Product of resistivity and mean free path, volume per atom and electron–phonon coupling constant in crystals that contain silicon

I ran r2SCAN calculations in the unnamed code for 9 crystals that contain silicon, and the table collects the resulting product of resistivity and mean free path, volume per atom and electron–phonon coupling constant.

| crystal | resistivity × mean free path (×10⁻¹⁶ Ω m²) | volume per atom (Å³) | electron–phonon coupling λ |
|---|---|---|---|
| V3WSi2 (Fmm2) | 10.8 | 13.454 | 0.88 |
| NbMoSi (Fmmm) | 11.2 | 15.297 | 0.77 |
| HfTiSi3Ge (C2) | 12.6 | 15.456 | 0.36 |
| HfRu2Si2 (I4/mmm) | 13.6 | 15.329 | 0.44 |
| TaSiC2 (P3m1) | 14.5 | 12.252 | 0.96 |
| VWSi2Ge2 (Amm2) | 17.1 | 13.902 | 0.21 |
| ZrTa2MoSi2 (Fmm2) | 20.1 | 16.352 | 0.36 |
| ScTiSi (P4/nmm) | 20.3 | 18.124 | 0.28 |
| Ni2Pd2SiGe (P4mm) | 26.2 | 13.033 | 0.12 |

Of all the crystals in the table, TaSiC2 has the largest electron–phonon coupling constant, 0.96. The smallest electron–phonon coupling constant, 0.12, belongs to Ni2Pd2SiGe. Crystals with a larger electron–phonon coupling constant mostly turn out to have a smaller product of resistivity and mean free path. TaSiC2 and NbMoSi break the pattern. With 0.96, TaSiC2 has the larger electron–phonon coupling constant (against 0.77 for NbMoSi), while its product of resistivity and mean free path of 14.5 ×10⁻¹⁶ Ω m² is larger than the 11.2 ×10⁻¹⁶ Ω m² of NbMoSi. Averaging the electron–phonon coupling constant gives 0.23 for the 3 crystals that contain germanium and 0.61 for all the others.